Below are 9 crystals that contain oxygen. For each, density and mean nearest-neighbour distance were calculated with MACE-MPA-0, using MACE.

| crystal | density (g/cm³) | mean nearest-neighbour distance (Å) |
|---|---|---|
| Ba3Zn3P2TeO14 (P321) | 4.9 | 1.864 |
| TiWO5 (I4mm) | 4.1 | 1.879 |
| Na2La2Si3O10 (I4/mmm) | 5.0 | 1.913 |
| GaFe3O6 (R3) | 5.2 | 1.987 |
| Li2TaNbO6 (C2/m) | 5.1 | 2.002 |
| Zr4SO7 (Pmm2) | 5.3 | 2.097 |
| ZnCd2SnO4 (Pmm2) | 5.9 | 2.097 |
| Sr2TiVO6 (P4/mmm) | 5.1 | 2.122 |
| HfRuSn2O6 (P4/mmm) | 7.5 | 2.168 |

Crystals with a larger mean nearest-neighbour distance mostly have a higher density as well. Compare Sr2TiVO6 and GaFe3O6. For Sr2TiVO6, the mean nearest-neighbour distance is 2.122 Å, for GaFe3O6 it is 1.987 Å. So the mean nearest-neighbour distance of Sr2TiVO6 is larger. But the density of Sr2TiVO6, 5.1 g/cm³, is lower than that of GaFe3O6, 5.2 g/cm³. HfRuSn2O6 has the highest density in the table, 7.5 g/cm³. The lowest density belongs to TiWO5, with 4.1 g/cm³.